12 crystals that contain lithium are listed below with their longitudinal speed of sound, Poisson's ratio and effective electron mass. All values were calculated with r2SCAN in GPAW 26.7.0.

```
crystal	longitudinal speed of sound (km/s)	Poisson's ratio	electron mass (mₑ)
LiI (rock salt)	3.128	0.23	0.54
LiScRhSb (F-43m)	5.268	0.28	0.48
Na3LiH4 (Pm-3m)	6.738	0.15	0.62
LiZnP (half-Heusler)	6.258	0.18	0.32
Li2Te (antifluorite)	3.959	0.20	0.35
NaLiPtH4 (I-4m2)	3.165	0.30	0.55
LiBr (wurtzite)	3.255	0.35	0.41
NaLi2P (Heusler)	6.616	0.20	0.32
Li2Ga2TeSe3 (C2)	3.765	0.29	0.28
Li2S (antifluorite)	7.325	0.18	0.40
NaLi2As (Heusler)	5.119	0.20	0.30
LiCl (rock salt)	5.760	0.22	0.47
```

For Na3LiH4 the effective electron mass is 0.62 mₑ, the largest effective electron mass listed. For Li2Ga2TeSe3 it is 0.28 mₑ, the smallest effective electron mass listed. Across these crystals, the longitudinal speed of sound does not follow the effective electron mass in any clear way.